The following table gives Debye temperature and shear modulus for 15 crystals of 5 elements. The values were obtained with PBEsol, as implemented in the unnamed code. The column with the mean atomic mass follows from the formula alone.

| crystal | structure | mean atomic mass (u) | elastic Debye temperature (K) | shear modulus (GPa) |
|---|---|---|---|---|
| MgZnGeSnO6 | R3 | 37.70 | 503 | 64.7 |
| La2HSeSF | P-6m2 | 68.14 | 360 | 50.3 |
| Al2Ga2SbAs2P | P2 | 62.00 | 345 | 39.0 |
| Mg2Zn2SiGeS8 | C2/m | 38.33 | 345 | 25.3 |
| Sr2Al3Ge3PbH3 | R3 | 57.02 | 335 | 36.8 |
| Al4Ga2Sb3As2P | Pm | 66.12 | 319 | 34.8 |
| Al3GaCd4As4S4 | R3m | 64.26 | 291 | 28.4 |
| AlGaInSb2P | C222_1 | 81.00 | 274 | 30.4 |
| Al2Ga2Sb2PN | P2 | 60.24 | 264 | 22.6 |
| Li2MgSiSe3S | Cm | 41.91 | 264 | 15.5 |
| CdCu2SnSeS3 | Cm | 66.67 | 261 | 24.3 |
| AlGa2In3Sb4P2 | C2 | 88.32 | 253 | 28.0 |
| CuAgHgSiTe4 | I-4 | 113.81 | 182 | 18.3 |
| CdAg2SnTe3S | Cm | 107.71 | 164 | 13.7 |
| CdAg2PbTeS3 | Cm | 94.89 | 164 | 12.5 |

The 3 crystals that contain silver have a mean Debye temperature of 170 K. For the others, the mean is 318 K. The shear modulus and the Debye temperature tend to rise together: a higher shear modulus usually comes with a higher Debye temperature. AlGaInSb2P does not follow this tendency: its shear modulus is higher than that of Mg2Zn2SiGeS8 (30.4 GPa compared with 25.3 GPa), yet its Debye temperature is lower (274 K compared with 345 K).